Table of crystals that contain strontium with their computed Young's modulus, elastic constant C12 and elastic constant C44

The table below lists 14 crystals that contain strontium with their Young's modulus, elastic constant C12 and elastic constant C44. All of these values come from MACE-MPA-0 calculations run in MACE.

| crystal | Young's modulus (GPa) | C12 (GPa) | C44 (GPa) |
|---|---|---|---|
| SrCaBr4 (R-3m) | 21.5 | 21 | 20 |
| SrPBr (I4mm) | 26.6 | 22 | 3 |
| SrCrO4 (I4_1/amd) | 41.7 | 17 | 20 |
| Sr3Ru2Br2O5 (I4/mmm) | 64.6 | 61 | 16 |
| SrGa2 (P6/mmm) | 75.7 | 23 | 28 |
| Sr3TiO5 (I4/mcm) | 94.4 | 34 | 36 |
| Sr2NbBiO6 (P4/mmm) | 128.8 | 123 | 30 |
| KSrNbSbO6 (F-43m) | 153.7 | 35 | 46 |
| Sr3HfMoO7 (I4mm) | 162.0 | 67 | 56 |
| BaSrPt10 (P6/mmm) | 164.3 | 111 | 67 |
| BaSrTiPbO6 (F-43m) | 171.3 | 82 | 59 |
| Sr2HfMnO6 (P4/mmm) | 236.0 | 75 | 85 |
| BaSrHf2O6 (Fm-3m) | 246.1 | 85 | 88 |
| SrEuTi2O6 (P4/mmm) | 262.8 | 107 | 104 |

As a rough pattern, crystals with a higher elastic constant C12 also tend to have a higher Young's modulus, though not every pair follows it. Sr2NbBiO6 and Sr2HfMnO6 go against the trend. Sr2NbBiO6 has the higher elastic constant C12 of the two (123 GPa versus 75 GPa), but its Young's modulus of 128.8 GPa is lower than the 236.0 GPa we get for Sr2HfMnO6. The elastic constant C12 spans from 17 GPa for SrCrO4 up to 123 GPa for Sr2NbBiO6.